**Transverse speed of sound and product of resistivity and mean free path across crystals of space group I4/mmm**

I ran PBEsol calculations in VASP for 11 crystals of space group I4/mmm, and the table collects their transverse speed of sound and product of resistivity and mean free path.

| crystal | transverse speed of sound (km/s) | resistivity × mean free path (×10⁻¹⁶ Ω m²) |
|---|---|---|
| ZrHf2C3 | 4.126 | 32.91 |
| LaRu2Si2 | 3.203 | 15.28 |
| Ti3Ru2 | 3.613 | 14.16 |
| CaPd2As2 | 2.061 | 14.14 |
| Hf3C2N | 3.931 | 13.30 |
| CaPd2P2 | 2.863 | 12.96 |
| Hf2Pd | 2.123 | 12.10 |
| Ti3Pd2 | 2.613 | 10.25 |
| Ti2VCN2 | 5.990 | 8.39 |
| Ti2NbCN2 | 5.679 | 8.26 |
| NbMo2 | 3.268 | 7.99 |

I see no clear relation between transverse speed of sound and product of resistivity and mean free path in this table. The 3 crystals that contain hafnium have a mean product of resistivity and mean free path of 19.44 ×10⁻¹⁶ Ω m². The others average 11.43 ×10⁻¹⁶ Ω m². Product of resistivity and mean free path ranges from 7.99 ×10⁻¹⁶ Ω m² for NbMo2 up to 32.91 ×10⁻¹⁶ Ω m² for ZrHf2C3.